# Comparing c-axis product of resistivity and mean free path and c-axis Drude plasma energy among crystals that contain oxygen

The table below lists the calculated c-axis product of resistivity and mean free path and c-axis Drude plasma energy of 12 crystals that contain oxygen, obtained with PBEsol in the unnamed plane-wave code. The mean atomic mass in the table requires no calculation, since it follows from the formula.

| crystal | c-axis product of resistivity and mean free path (×10⁻¹⁶ Ω m²) | mean atomic mass (u) | c-axis Drude plasma energy (eV) |
|---|---|---|---|
| ZrHfCO (P3m1) | 13.309 | 74.43 | 4.021 |
| LiTiO2 (P-3m1) | 152.536 | 21.70 | 1.216 |
| NbAlCO (P3m1) | 27.038 | 36.97 | 2.671 |
| VWCO (R3m) | 51.738 | 65.70 | 1.845 |
| Hf2CO (R-3m) | 28.702 | 96.25 | 3.847 |
| Sc2AsO (R-3m) | 16.047 | 45.21 | 3.713 |
| Sn2O (CdI2 type) | 11.846 | 84.47 | 6.136 |
| CoPtO2 (R-3m) | 51636.418 | 71.50 | 0.090 |
| La2Y2O (P4/mmm) | 14.789 | 94.33 | 3.580 |
| AgO (P4_2/mmc) | 12.142 | 61.93 | 4.085 |
| NaTiO2 (R-3m) | 203.000 | 25.71 | 0.923 |
| Ti2O (CdI2 type) | 10.461 | 37.24 | 4.674 |

Among these crystals, Sn2O has the highest c-axis Drude plasma energy at 6.136 eV, while CoPtO2 has the lowest at 0.090 eV. Broadly, crystals with a larger c-axis product of resistivity and mean free path tend to have a lower c-axis Drude plasma energy. Hf2CO does not fit this tendency: its c-axis product of resistivity and mean free path is larger than that of La2Y2O (28.702 ×10⁻¹⁶ Ω m² against 14.789 ×10⁻¹⁶ Ω m²), yet its c-axis Drude plasma energy is higher (3.847 eV against 3.580 eV).